**Single layers: mean nearest-neighbour distance, minimum direct gap and ionisation energy**

For 10 single layers, we calculated the mean nearest-neighbour distance, minimum direct gap and ionisation energy with PW91, using GPAW. The results are collected in the table that follows.

| crystal | mean nearest-neighbour distance (Å) | minimum direct gap (eV) | ionisation energy (eV) |
|---|---|---|---|
| CaCdCl4 | 2.686 | 4.1 | 8.1 |
| HfS2 | 2.556 | 2.1 | 6.5 |
| Mg2GeBr6 | 2.714 | 3.4 | 6.6 |
| Sb2S3 | 2.724 | 1.1 | 6.0 |
| GaP | 2.281 | 1.9 | 5.4 |
| AlP | 2.274 | 2.6 | 5.4 |
| BP | 1.854 | 0.9 | 5.2 |
| MgCdCl4 | 2.557 | 4.2 | 8.0 |
| GaN | 1.885 | 2.4 | 5.4 |
| SnBr2 | 3.024 | 2.7 | 6.6 |

The mean nearest-neighbour distance and the ionisation energy are broadly linked, in that crystals with a larger mean nearest-neighbour distance mostly show a higher ionisation energy. One exception is Sb2S3. Its mean nearest-neighbour distance of 2.724 Å is larger than the 2.557 Å of MgCdCl4, but its ionisation energy, at 6.0 eV, is lower than that of MgCdCl4, at 8.0 eV. The tendency does not hold for SnBr2 and CaCdCl4 either. Here SnBr2 is the crystal with the larger mean nearest-neighbour distance, 3.024 Å as opposed to 2.686 Å, while its ionisation energy (6.6 eV) is lower than that of CaCdCl4 (8.1 eV).